Table of minimum direct gaps for crystals of three elements

Calculated minimum direct gaps (method revTPSS, code VASP) are tabulated for 11 crystals of three elements. Before these calculations, all structures were relaxed with PBEsol. Unlike the other columns, the mean atomic mass does not come from the calculations but from the formula.

```
crystal	minimum direct gap (eV)	mean atomic mass (u)
LaLuO3 (P3m1)	3.8	72.4
Si2SnO6 (C2)	3.8	30.1
LaAlO3 (cubic perovskite)	3.6	42.8
BiAsO4 (I-4)	3.5	58.0
Ta2Te2O9 (Fdd2)	3.2	58.5
Na2TeO4 (Cmcm)	2.5	33.9
MgCdS2 (P3m1)	2.2	50.2
GaAlP2 (R3m)	2.1	39.7
Na3AlP2 (Ibam)	1.8	26.3
CsCu2F3 (Cmcm)	1.1	52.8
ZrHfS4 (Pmmn)	0.8	66.3
```

In this set, knowing the minimum direct gap gives no useful indication of the mean atomic mass.